Worked example: elastic constant C44, elastic constant C13 and density of crystals of space group P4/mmm

We start from a table of 11 crystals of space group P4/mmm. The columns give the elastic constant C44, elastic constant C13 and density, which were obtained from PET-OMAD-S calculations run in UPET 0.3.1.

| crystal | C44 (GPa) | C13 (GPa) | density (g/cm³) |
|---|---|---|---|
| GaPt6Bi | 49.02 | 166.84 | 18.83 |
| GaPt6Sb | 57.34 | 171.18 | 18.21 |
| GaPt6As | 55.75 | 187.94 | 18.17 |
| CdCu2Ag | 64.63 | 108.39 | 9.83 |
| GaInTe2 | 16.88 | 34.50 | 6.80 |
| MgHgS2 | 30.60 | 52.47 | 6.31 |
| AlCu | 45.22 | 92.31 | 5.79 |
| KLaSn2Te6 | 0.06 | 24.79 | 5.35 |
| CsIn4Se3 | 0.55 | 9.04 | 5.20 |
| LaSc2S4I | 6.17 | 31.82 | 3.35 |
| Li6MgZn | 17.67 | 18.93 | 1.53 |

Reading down the elastic constant C13 column, GaPt6As has the highest value at 187.94 GPa, and CsIn4Se3 has the lowest at 9.04 GPa. There is a clear tendency here: where the density is higher, the elastic constant C13 is usually higher too. Compare GaPt6Bi and GaPt6As. GaPt6Bi has the higher density, 18.83 g/cm³ against 18.17 g/cm³. But its elastic constant C13, 166.84 GPa, is lower than the 187.94 GPa of GaPt6As. If we pick out the 3 crystals that contain platinum, their mean elastic constant C13 is 175.32 GPa, compared with 46.53 GPa for the remaining ones. A simple case is GaPt6As 187.94 GPa, GaPt6Sb 171.18 GPa, GaPt6Bi 166.84 GPa. Moving down the group, the elastic constant C13 decreases at every step.